Values of density and volume per atom across crystals that contain oxygen

Calculations with PET-OMAD-S+D3(BJ) in UPET 0.3.1 give the density and volume per atom of 16 crystals that contain oxygen, collected in the table. Unlike the other columns, the mean atomic mass comes directly from the formula, not from the calculations.

```
crystal           density (g/cm³)  mean atomic mass (u)  volume per atom (Å³)
SiO2 (P3_121)               2.694                    20                12.345
Na2O (Pn-3m)                1.708                    21                20.090
ScAlO3 (R32)                4.034                    24                 9.874
AlClO (Pmmn)                3.025                    26                14.350
MgZnO2 (P4/mmm)             5.408                    30                 9.341
GeO2 (P3_121)               4.429                    35                13.076
SrMgO2 (P4/mmm)             4.452                    36                13.421
ZnO (rock salt)             7.102                    41                 9.514
Ga3InO6 (R3)                6.796                    42                10.262
GeSnO4 (I-4m2)              5.899                    43                11.979
BaTiO3 (R3m)                6.241                    47                12.409
LuAlO3 (R3c)                8.383                    50                 9.902
SnO2 (Pbca)                 6.647                    50                12.550
Cs4LiV2AgO8 (Cm)            4.972                    55                18.292
MgCd4O5 (Cm)                6.172                    55                14.904
PbZrO3 (P4mm)               8.172                    69                14.079
```

With 8.383 g/cm³, LuAlO3 shows the highest density. Na2O shows the lowest, with 1.708 g/cm³. In most cases, the mean atomic mass is higher where the density is higher.

ZnO departs from this trend: its density of 7.102 g/cm³ exceeds the 4.972 g/cm³ of Cs4LiV2AgO8, yet its mean atomic mass of 41 u is lower than the 55 u of Cs4LiV2AgO8. Heavier atoms would raise the density of Cs4LiV2AgO8, but they occupy 18.292 Å³ each, compared with 9.514 Å³ in ZnO. The larger volume per atom makes Cs4LiV2AgO8 the less dense of the two.